### Computed volume per atom and formation energy of crystals of two elements

The volume per atom and formation energy given here for 9 crystals of two elements were obtained by calculation, using MACE-MPA-0+D3(BJ) as implemented in MACE 0.3.16. The column with the mean atomic mass is derived from the formula of each crystal rather than calculated.

```
crystal          volume per atom (Å³)  mean atomic mass (u)  formation energy (eV/atom)
Sc2O3 (Ia-3)                     11.9                  27.6                      −3.790
TiO2 (P4_2/mnm)                  10.5                  26.6                      −3.216
TiO2 (Pbcn)                      10.4                  26.6                      −3.212
Nb2O5 (P2_1/m)                   13.4                  38.0                      −2.656
ZrS2 (Pca2_1)                    19.4                  51.8                      −1.575
CO2 (P3_121)                      7.3                  14.7                      −0.948
MoSe2 (P2_1/m)                   20.2                  84.6                      −0.601
TaAs (I4_1md)                    17.0                 127.9                      −0.565
PtI2 (P2_1/c)                    30.8                 149.6                      −0.433
```

- The highest formation energy in the table belongs to PtI2, at −0.433 eV/atom. The lowest belongs to Sc2O3, at −3.790 eV/atom.
- As a general tendency, the formation energy is higher where the mean atomic mass is higher.
- Sc2O3 and CO2 go against this tendency. The mean atomic mass of Sc2O3 (27.6 u) is higher than that of CO2 (14.7 u), yet its formation energy (−3.790 eV/atom) is lower than the formation energy of CO2 (−0.948 eV/atom).
- The mean formation energy is −2.764 eV/atom for the 5 crystals that contain oxygen and −0.793 eV/atom for all the others.